**Reading a table of crystals that contain antimony: band gaps**

The band gaps of 13 crystals that contain antimony appear in the table that follows. They come from calculations with rVV10, carried out in Quantum ESPRESSO. The crystal structures had been relaxed beforehand with rev-vdW-DF2. The mean atomic mass is simply worked out from the formula, and so stands apart from the calculated values.

```json
[
  {"crystal": "SiPbBiSb (R3m)", "mean atomic mass (u)": 141.5, "band gap (eV)": 0.000},
  {"crystal": "SnBiSbTe4 (R3m)", "mean atomic mass (u)": 137.1, "band gap (eV)": 0.199},
  {"crystal": "GeBi2Sb2Te7 (P3m1)", "mean atomic mass (u)": 135.6, "band gap (eV)": 0.218},
  {"crystal": "GeBiSbTe4 (R3m)", "mean atomic mass (u)": 130.5, "band gap (eV)": 0.301},
  {"crystal": "Ge2BiSbTe5 (P3m1)", "mean atomic mass (u)": 123.8, "band gap (eV)": 0.359},
  {"crystal": "Y2GeSb2Te7 (P3m1)", "mean atomic mass (u)": 115.6, "band gap (eV)": 0.506},
  {"crystal": "GeSb2Te3Se (R3m)", "mean atomic mass (u)": 111.1, "band gap (eV)": 0.247},
  {"crystal": "GaGe2SbTe5 (P3m1)", "mean atomic mass (u)": 108.3, "band gap (eV)": 0.000},
  {"crystal": "ScGe2SbTe5 (P3m1)", "mean atomic mass (u)": 105.6, "band gap (eV)": 0.365},
  {"crystal": "Ge2BiSbSe5 (P3m1)", "mean atomic mass (u)": 96.8, "band gap (eV)": 0.179},
  {"crystal": "Ge2BiSbS5 (P3m1)", "mean atomic mass (u)": 70.7, "band gap (eV)": 0.515},
  {"crystal": "LiSbO2 (P4mm)", "mean atomic mass (u)": 40.2, "band gap (eV)": 1.358},
  {"crystal": "Al3B3Sb2N4 (P3m1)", "mean atomic mass (u)": 34.4, "band gap (eV)": 0.000}
]
```

In this table there is no clear relation between the mean atomic mass and the band gap. Where only one element changes, moving down its group, the band gap follows no single direction: Ge2BiSbS5 0.515 eV, Ge2BiSbSe5 0.179 eV, Ge2BiSbTe5 0.359 eV.